# Results for crystals of space group P4/mmm: volume per atom and density

The following table gives 12 crystals of space group P4/mmm together with their volume per atom and density, as obtained from PBE+D3(BJ) calculations run in VASP. The mean atomic mass was not obtained from the calculations but simply worked out from each formula.

```
crystal    volume per atom (Å³)  density (g/cm³)  mean atomic mass (u)
Sn2AsP                     22.3             6.40                 85.83
CdCuO2                     11.7             7.41                 51.99
AgAu                       17.0            14.90                152.42
MgI2                       47.2             3.26                 92.70
AlCu                       12.9             5.84                 45.26
ZnCdO2                     12.3             7.11                 52.45
BaSnSeO2                   19.6             6.22                 73.40
ZnCdSn2O4                  14.1             7.03                 59.90
Rb5PH2                     36.6             2.61                 57.54
Mg3ZnO4                     9.5             4.44                 25.29
Tl2BiSb                    29.5            10.39                184.88
MgPbF6                     18.3             3.92                 43.19
```

MgI2 stands out with the largest volume per atom in the table (47.2 Å³), while the smallest volume per atom belongs to Mg3ZnO4 (9.5 Å³). Crystals with a larger volume per atom tend to have a higher mean atomic mass as well, although the trend is not strict.

One exception is worth pointing out: Rb5PH2 has a larger volume per atom than AgAu (36.6 Å³ against 17.0 Å³), but its mean atomic mass is lower, 57.54 u compared with 152.42 u. Another exception is found with MgPbF6 and ZnCdO2. MgPbF6 has the larger volume per atom of the two (18.3 Å³ against 12.3 Å³), yet its mean atomic mass is lower than that of ZnCdO2 (43.19 u against 52.45 u). The 5 crystals that contain oxygen have a mean volume per atom of 13.4 Å³, while the rest average 26.3 Å³.